The table holds calculated density, mean nearest-neighbour distance and formation energy for 12 crystals that contain zirconium. The method was PBEsol, and the program was Quantum ESPRESSO 7.5.

| crystal | structure | density (g/cm³) | mean nearest-neighbour distance (Å) | formation energy (eV/atom) |
|---|---|---|---|---|
| ZrHf2PC | R3m | 9.73 | 2.385 | -0.839 |
| Zr3HfW2N6 | P-3m1 | 11.12 | 2.229 | -1.144 |
| ZrNbO4 | P-4m2 | 6.43 | 2.057 | -2.964 |
| Zr4As4C | I4/mmm | 4.85 | 2.505 | -0.364 |
| ZrMoSi3Ge | Amm2 | 6.34 | 2.690 | -0.422 |
| Zr2HfS6 | P-3m1 | 5.54 | 2.532 | -1.387 |
| ZrHf3S8 | P-4m2 | 6.15 | 2.524 | -1.409 |
| Zr3CN | R-3 | 6.83 | 2.267 | -1.152 |
| Zr2Al | I4/mcm | 5.69 | 2.816 | -0.324 |
| Zr2HfNbO8 | P-4m2 | 7.44 | 2.062 | -3.248 |
| CaZrRu2O6 | R32 | 6.58 | 2.033 | -1.957 |
| ZrAs2 | Pnma | 7.15 | 2.711 | -0.921 |

There is a trend. A larger mean nearest-neighbour distance tends to go with a higher formation energy. Zr2HfS6 has a larger mean nearest-neighbour distance than ZrHf2PC (2.532 Å against 2.385 Å). Yet its formation energy is lower: -1.387 eV/atom against -0.839 eV/atom. The mean nearest-neighbour distance of Zr2HfNbO8 is 2.062 Å, close to the 2.033 Å of CaZrRu2O6. The formation energy, however, is -3.248 eV/atom for Zr2HfNbO8 and -1.957 eV/atom for CaZrRu2O6. The mean nearest-neighbour distance ranges from 2.033 Å for CaZrRu2O6 to 2.816 Å for Zr2Al.